For each of 11 antimony-doped crystals that contain germanium, the table gives the change in volume per atom and distance to the site's neighbours, computed with SevenNet-l3i5 using the SevenNet code.

```json
[
  {"crystal": "Si7Ge", "crystal structure": "R-3m", "defect": "Sb-doped, +0.8% biaxial strain in the (0001) plane, cell of 32 atoms", "change in volume (%)": 1.28, "mean distance to neighbours (Å)": 2.802},
  {"crystal": "W3Si4Ge2", "crystal structure": "C2/m", "defect": "Sb-doped, cell of 27 atoms", "change in volume (%)": 2.39, "mean distance to neighbours (Å)": 2.749},
  {"crystal": "Ge5Sn", "crystal structure": "I-4m2", "defect": "Sb-doped, cell of 30 atoms", "change in volume (%)": 0.32, "mean distance to neighbours (Å)": 2.674},
  {"crystal": "BeCdGe2As4", "crystal structure": "I-4", "defect": "Sb-doped, cell of 40 atoms", "change in volume (%)": 1.19, "mean distance to neighbours (Å)": 2.671},
  {"crystal": "SiGe", "crystal structure": "zinc blende", "defect": "Sb-doped, cell of 32 atoms", "change in volume (%)": 1.26, "mean distance to neighbours (Å)": 2.585},
  {"crystal": "Si7Ge3", "crystal structure": "Cm", "defect": "Sb-doped, cell of 30 atoms", "change in volume (%)": 1.38, "mean distance to neighbours (Å)": 2.583},
  {"crystal": "Si4GeC3", "crystal structure": "P-43m", "defect": "Sb-doped, cell of 32 atoms", "change in volume (%)": 8.12, "mean distance to neighbours (Å)": 2.535},
  {"crystal": "GeC", "crystal structure": "R3m", "defect": "Sb-doped, cell of 30 atoms", "change in volume (%)": 2.23, "mean distance to neighbours (Å)": 2.120},
  {"crystal": "Si3Ge3N8", "crystal structure": "P31c", "defect": "Sb-doped, cell of 28 atoms", "change in volume (%)": 2.64, "mean distance to neighbours (Å)": 2.017},
  {"crystal": "Cd2GeSnO6", "crystal structure": "R3", "defect": "Sb-doped, cell of 40 atoms", "change in volume (%)": 2.42, "mean distance to neighbours (Å)": 2.015},
  {"crystal": "SiGe3O8", "crystal structure": "P2", "defect": "Sb-doped, cell of 24 atoms", "change in volume (%)": 4.51, "mean distance to neighbours (Å)": 2.014}
]
```

As a loose trend, the change in volume per atom is smaller in those crystals whose distance to the site's neighbours is larger. The trend is not without exceptions. The distance to the site's neighbours of Sb-doped W3Si4Ge2 is larger than that of Sb-doped SiGe, 2.749 Å compared with 2.585 Å, but the change in volume per atom of Sb-doped W3Si4Ge2 is larger: 2.39 % against 1.26 %. No crystal in the table has a distance to the site's neighbours above that of Sb-doped Si7Ge, which comes to 2.802 Å, and none falls below that of Sb-doped SiGe3O8, at 2.014 Å.